For 10 crystals of four elements we list here the minimum direct gaps, which were obtained from calculations with LDA, carried out in VASP. The geometries on which these values rest were obtained earlier by relaxation with HSE06. The mean atomic mass in the table is not a result of the calculations but follows directly from the chemical formula.

| crystal | structure | minimum direct gap (eV) | mean atomic mass (u) |
|---|---|---|---|
| Sr2NbAlO6 | P4/mmm | 1.19 | 39.1 |
| Mg2CdSeS2 | Cmc2_1 | 2.12 | 50.7 |
| AlCu2BS4 | I-4 | 1.86 | 36.6 |
| Ba2LaNbO6 | C2/m | 3.21 | 60.2 |
| GaBiTeO6 | P312 | 2.52 | 55.8 |
| K2Ge2Pb2O7 | P-3 | 3.23 | 57.7 |
| LaLuAl2O6 | P-3m1 | 3.64 | 46.4 |
| Mg2AlAgS4 | I-42m | 2.38 | 39.0 |
| LaGa2Ag3O6 | C2/m | 1.03 | 58.2 |
| MgCu2GeSe4 | I-4 | 0.22 | 67.5 |

The mean atomic mass and the minimum direct gap of these crystals do not appear to be related in any clear way. The largest minimum direct gap in the table belongs to LaLuAl2O6 and the smallest to MgCu2GeSe4, the two values being 3.64 eV and 0.22 eV. K2Ge2Pb2O7 and LaGa2Ag3O6 have nearly the same mean atomic mass, 57.7 u and 58.2 u, but their minimum direct gaps differ clearly, at 3.23 eV and 1.03 eV.